The table lists ionisation energy and electron affinity for 6 films that contain aluminium. All values were calculated with WC in PySCF. PBEsol was used for the relaxation that preceded these calculations.

<table>
<tr><th>crystal</th><th>crystal structure</th><th>film</th><th>ionisation energy (eV)</th><th>electron affinity (eV)</th></tr>
<tr><td>AlCuTe2(110)</td><td>I-42d</td><td>6.4 Å</td><td>4.768</td><td>4.69</td></tr>
<tr><td>Al2AsP(100)</td><td>Pmn2_1</td><td>5.9 Å</td><td>5.381</td><td>5.14</td></tr>
<tr><td>AlInAsP(11-20)</td><td>P3m1</td><td>4.1 Å</td><td>5.651</td><td>3.66</td></tr>
<tr><td>Al2SbP(11-20)</td><td>R3m</td><td>4.1 Å</td><td>5.702</td><td>3.87</td></tr>
<tr><td>AlP(11-20)</td><td>wurtzite</td><td>7.7 Å</td><td>5.937</td><td>4.10</td></tr>
<tr><td>Al2S3(0001)</td><td>R-3c</td><td>10.9 Å</td><td>7.255</td><td>5.98</td></tr>
</table>

Al2S3(0001) has the highest ionisation energy in the table, 7.255 eV. AlCuTe2(110) has the lowest ionisation energy, 4.768 eV. Electron affinity and ionisation energy show no clear relation in this table.